# Computed lattice parameter c, minimum optical phonon frequency and formation energy of crystals of space group R-3c

The values of lattice parameter c, minimum optical phonon frequency and formation energy below were calculated, not measured. They cover 13 crystals of space group R-3c and were obtained with r2SCAN in the unnamed plane-wave code.

| crystal | c (Å) | min. optical phonon at Γ (cm⁻¹) | formation energy (eV/atom) |
|---|---|---|---|
| Y2O3 | 15.074 | 153.0 | -3.84 |
| Lu2O3 | 14.850 | 112.4 | -3.83 |
| LuYO3 | 14.228 | -196.3 | -3.69 |
| La2O3 | 15.628 | 111.2 | -3.63 |
| LaAlO3 | 13.110 | 32.1 | -3.62 |
| Ti2O3 | 13.766 | 215.3 | -3.17 |
| LuGaO3 | 12.791 | -137.6 | -2.88 |
| ScInO3 | 14.064 | -159.0 | -2.70 |
| AlGaO3 | 13.062 | -175.9 | -2.58 |
| ScBiO3 | 13.783 | -148.4 | -2.46 |
| InBO3 | 15.514 | 154.8 | -2.29 |
| TiBiO3 | 12.731 | 57.1 | -2.17 |
| TeO3 | 13.079 | 226.5 | -0.93 |

No clear pattern links the minimum optical phonon frequency to the lattice parameter c in this set. Of all entries, TeO3 has the highest minimum optical phonon frequency (226.5 cm⁻¹). LuYO3 has the lowest (-196.3 cm⁻¹).

Negative frequencies in the phonon table stand for imaginary frequencies. An imaginary frequency means the structure is not stable in this form.